**Results for crystals that contain scandium: effective hole mass and band gap**

Listed in the table are the effective hole mass and band gap of 7 crystals that contain scandium, computed with RPBE using the Quantum ESPRESSO 7.5 code. Keep in mind that a different method, PBE, was used to relax the crystal structures before these calculations were done. Unlike the other columns, the mean atomic mass needs no calculation of this kind, since it is fixed by the formula.

| crystal | structure | hole mass (mₑ) | band gap (eV) | mean atomic mass (u) |
|---|---|---|---|---|
| Sc2ZrS2N2 | P-6m2 | 0.261 | 0.68 | 39.04 |
| ScAl3In2N6 | P3m1 | 0.536 | 0.91 | 36.63 |
| ScTaO4 | P2_1/c | 1.463 | 3.80 | 48.32 |
| ScInN2 | R-3m | 0.427 | 1.92 | 46.95 |
| Sc2HfPbO6 | Pmn2_1 | 1.896 | 3.25 | 57.16 |
| CaSc2SnO6 | R-3 | 2.801 | 3.90 | 34.47 |
| ScTiTaO6 | P4_2nm | 2.379 | 2.35 | 41.09 |

Crystals with a larger band gap tend to have a larger effective hole mass as well, although the trend is not strict. Not every pair follows this pattern. Compare ScTaO4 and ScTiTaO6: ScTaO4 has the larger band gap, 3.80 eV to 2.35 eV, and still its effective hole mass, 1.463 mₑ, is smaller than the 2.379 mₑ of ScTiTaO6.